Maximum shift of a host atom and maximum gap near the Fermi level across point defects in crystals that contain silicon

The table lists maximum shift of a host atom and maximum gap near the Fermi level for 11 point defects in crystals that contain silicon, calculated at the PBEsol level with Quantum ESPRESSO.

| crystal | crystal structure | defect | max. shift of a host atom (Å) | max. gap near the Fermi level (eV) |
|---|---|---|---|---|
| SiGeSn2O8 | C2 | Ge interstitial, cell of 25 atoms | 0.8 | 1.507 |
| SiPb6O8 | P6_3mc | Cu interstitial, cell of 31 atoms | 0.5 | 0.949 |
| SiO2 | C2 | O vacancy (site 3 of 8), cell of 23 atoms | 0.4 | 5.010 |
| CaTiSiO5 | C2/c | Ca vacancy, cell of 31 atoms | 0.3 | 2.813 |
| TiSi3O8 | Cmmm | O vacancy (site 1 of 3), cell of 23 atoms | 0.3 | 1.121 |
| SiC | zinc blende | C-on-Si antisite, cell of 54 atoms | 0.2 | 1.238 |
| SiGeN2O | Cm | Ge-on-Si antisite, cell of 30 atoms | 0.2 | 3.576 |
| Si2Ge | P3m1 | Li interstitial, cell of 25 atoms | 0.1 | 0.478 |
| Si3N4 | P6_3/m | N vacancy (site 1 of 2), cell of 41 atoms | 0.1 | 2.377 |
| Ge2SiN4 | Pm | Si-on-Ge antisite (site 2 of 4), cell of 28 atoms | 0.1 | 2.929 |
| Si3GeO8 | Cmmm | Ge-on-Si antisite (site 2 of 2), cell of 24 atoms | 0.1 | 3.785 |

The maximum gap near the Fermi level is largest for the O vacancy in SiO2, at 5.010 eV, and smallest for the Li interstitial in Si2Ge, at 0.478 eV. Across the table, the maximum gap near the Fermi level gives little indication of the maximum shift of a host atom.